We calculated estimated Vickers hardness, bulk modulus and mean nearest-neighbour distance for 8 crystals of two elements. All values come from PET-MAD-S 1.6 calculations carried out in UPET.

```
crystal,estimated Vickers hardness (GPa),bulk modulus (GPa),mean nearest-neighbour distance (Å)
SiSn (wurtzite),4,59,2.609
SiGe5 (P2_1),7,60,2.453
AlAs (zinc blende),6,68,2.460
Si3Ge5 (P-43m),7,75,2.413
Si5Sn (P3m1),7,76,2.390
Si3Ge (P-4m2),8,83,2.370
Si7C (P-43m),10,106,2.121
Ge5C3 (P-43m),14,129,2.082
```

The bulk modulus ranges from 59 GPa for SiSn to 129 GPa for Ge5C3. On the whole, mean nearest-neighbour distance and bulk modulus move in opposite directions here: where the mean nearest-neighbour distance is larger, the bulk modulus is mostly lower. The tendency does not hold for AlAs and SiGe5. Although the mean nearest-neighbour distance of AlAs is larger (2.460 Å compared with 2.453 Å), its bulk modulus of 68 GPa is higher than the 60 GPa of SiGe5.